### Computed change in volume per atom and distance to the site's neighbours of point defects in crystals that contain germanium

What you see in the table are the change in volume per atom and distance to the site's neighbours of 17 point defects in crystals that contain germanium, calculated with PBEsol using the unnamed code.

```
crystal        crystal structure                                                               defect  change in volume (%)  mean distance to neighbours (Å)
TiVSiGe                       Pm  Ga-doped, −0.8% biaxial strain in the (010) plane, cell of 24 atoms                   0.2                             2.74
Ge3N4                      Fd-3m                                                              3.12% C                   0.5                             1.98
Sc5Ge3                  P6_3/mcm                                           Al-doped, cell of 32 atoms                   0.8                             2.98
Si7Ge                         Pm                                            P-doped, cell of 32 atoms                  -0.5                             2.35
MnAlGe                    P4/nmm                                           Ni-doped, cell of 24 atoms                  -1.7                             2.57
SiGe                          Cm                    8.33% As, −1% biaxial strain in the (10-10) plane                   0.4                             2.46
FeGe2                     I4/mcm                                           Co-doped, cell of 24 atoms                  -0.2                             2.49
Pd2Pt2SiGe                    Cm                                           Zn-doped, cell of 36 atoms                   0.2                             2.52
WSiGe                         Cm                                           Bi-doped, cell of 36 atoms                   2.7                             2.79
CdAg2GeTe2Se2                 C2                                           Mg-doped, cell of 32 atoms                   1.2                             2.69
MoSiGe                      I4mm                                           Al-doped, cell of 27 atoms                   0.6                             2.68
BaGeB2O6                     R-3                                                             12.5% Al                   2.0                             1.77
Y3Ge5                      P-62c                                           Lu-doped, cell of 32 atoms                  -0.4                             3.06
Si3Ge4                      Imm2                                                             16.7% As                   1.7                             2.47
ZnGeP2                     I-42d                                           Se-doped, cell of 32 atoms                   1.4                             2.50
HfGeO4                     F-43m                                           Ga-doped, cell of 24 atoms                  -9.7                             1.83
Ti5Ge3N                 P6_3/mcm                                            S-doped, cell of 36 atoms                   2.4                             2.36
```

In this table there is no clear connection between the change in volume per atom and the distance to the site's neighbours. Of all the crystals here, Bi-doped WSiGe has the largest change in volume per atom, at 2.7 %, and Ga-doped HfGeO4 has the smallest, at -9.7 %.